# Calculated volume per atom and minimum direct gap of crystals that contain selenium

The table lists the volume per atom and minimum direct gap of 11 crystals that contain selenium, all calculated with PBEsol+U in Quantum ESPRESSO.

```
crystal      structure  volume per atom (Å³)  minimum direct gap (eV)
Zn2BeSeS2         P3m1                 18.67                    2.025
Zn2SeS           P-4m2                 20.82                    1.638
MgZn3Se4         P-4m2                 23.31                    1.542
Zn4Se3S          P-43m                 21.75                    1.513
Mg4ZnSe5          I4/m                 19.87                    1.353
FeRuSe4           P2/m                 17.25                    1.077
Zn3CdSe4         P-4m2                 23.77                    0.978
Cd4Se3S          P-43m                 27.34                    0.547
Zn3HgSe4         P-4m2                 23.91                    0.474
Al3AuAs2Se2      P-4m2                 23.42                    0.432
AlCdSbSe           R3m                 28.43                    0.401
```

The volume per atom ranges from 17.25 Å³ for FeRuSe4 to 28.43 Å³ for AlCdSbSe. Taken over the whole table, a smaller minimum direct gap is mostly found together with a larger volume per atom. Compare Zn2SeS and FeRuSe4. Although the volume per atom of Zn2SeS is larger (20.82 Å³ against 17.25 Å³), its minimum direct gap (1.638 eV) is larger than the 1.077 eV of FeRuSe4. Although the volume per atom of MgZn3Se4 (23.31 Å³) is close to that of Al3AuAs2Se2 (23.42 Å³), the minimum direct gaps are clearly apart, 1.542 eV and 0.432 eV.